Results for crystals of space group C2/m that contain arsenic: Poisson's ratio, longitudinal speed of sound and bulk modulus

The following table contains calculated values of the Poisson's ratio, longitudinal speed of sound and bulk modulus for 13 crystals of space group C2/m that contain arsenic. The calculations were performed in UPET with PET-OMat-S.

| crystal | Poisson's ratio | longitudinal speed of sound (km/s) | bulk modulus (GPa) |
|---|---|---|---|
| CaBe2AsP | 0.2258 | 6.6 | 73.71 |
| Ba3Cu2As4 | 0.2427 | 3.6 | 38.24 |
| Li4NiPdAs4 | 0.3036 | 4.0 | 46.87 |
| Co2PbAs2H2O10 | 0.2867 | 4.8 | 74.75 |
| Na4PdPtAs4 | 0.3129 | 3.0 | 28.80 |
| K4NiPdAs4 | 0.2547 | 3.0 | 18.68 |
| Ni2PbAs2H2O10 | 0.3000 | 4.8 | 76.66 |
| Au2As3 | 0.3693 | 3.1 | 62.17 |
| NbAs2 | 0.2379 | 5.3 | 110.17 |
| Ru3OsAs8 | 0.2325 | 5.8 | 155.64 |
| In2WMoAs2 | 0.2807 | 4.1 | 97.72 |
| MgAs2O6 | 0.2473 | 5.1 | 54.84 |
| Na4NiPdAs4 | 0.2855 | 3.4 | 28.19 |

At 0.3693, the Poisson's ratio of Au2As3 is the highest in this set. That of CaBe2AsP, at 0.2258, is the lowest. As a rule, though not without exceptions, the crystals with the higher longitudinal speed of sound are those with the lower Poisson's ratio. The tendency is not followed by Li4NiPdAs4 and K4NiPdAs4. Here Li4NiPdAs4 has the higher longitudinal speed of sound, 4.0 km/s compared with 3.0 km/s, while its Poisson's ratio of 0.3036 is higher than the value of 0.2547 for K4NiPdAs4.